Calculated elastic constant C12, shear modulus, minimum optical phonon frequency and formation energy of crystals that contain tantalum

We have now completed PET-MAD-S 1.6 calculations in UPET for 10 crystals that contain tantalum, and the table below gives the resulting elastic constant C12, shear modulus, minimum optical phonon frequency and formation energy for each of them.

```
crystal     structure  C12 (GPa)  shear modulus (GPa)  min. optical phonon at Γ (cm⁻¹)  formation energy (eV/atom)
Rb4TaGaF12      P-3m1       18.0                 12.5                            47.22                       -3.27
TaN         NiAs type      220.0                185.3                           126.83                       -1.08
Ta2WN3          P-62m      282.4                172.1                           145.40                       -1.02
TaMo2N3           R32      161.6                117.8                           168.08                       -0.73
HfTaAlC         P-3m1       62.4                118.0                            61.64                       -0.69
Ta4V3C7          R-3m      123.6                157.3                            61.66                       -0.66
LiTa2SbN4       I-4m2      154.3                 94.3                           100.89                       -0.50
Ta3Pd2         I4/mmm      189.5                 48.1                           101.73                       -0.28
TaSi7C8           R3m       87.5                152.1                            71.97                       -0.26
TiTaNb2       Heusler      115.0                 19.5                           127.15                        0.02
```

On the whole, crystals with a higher minimum optical phonon frequency also tend to have a higher elastic constant C12, although the trend is not without exceptions. This tendency does not hold everywhere. TaMo2N3 has a higher minimum optical phonon frequency than TaN (168.08 cm⁻¹ against 126.83 cm⁻¹), yet its elastic constant C12 of 161.6 GPa is lower than the 220.0 GPa of TaN. The highest elastic constant C12 in the table belongs to Ta2WN3 (282.4 GPa), and the lowest to Rb4TaGaF12 (18.0 GPa). If we group together the 4 crystals that contain nitrogen, their mean elastic constant C12 comes to 204.6 GPa, while the other crystals average 99.3 GPa.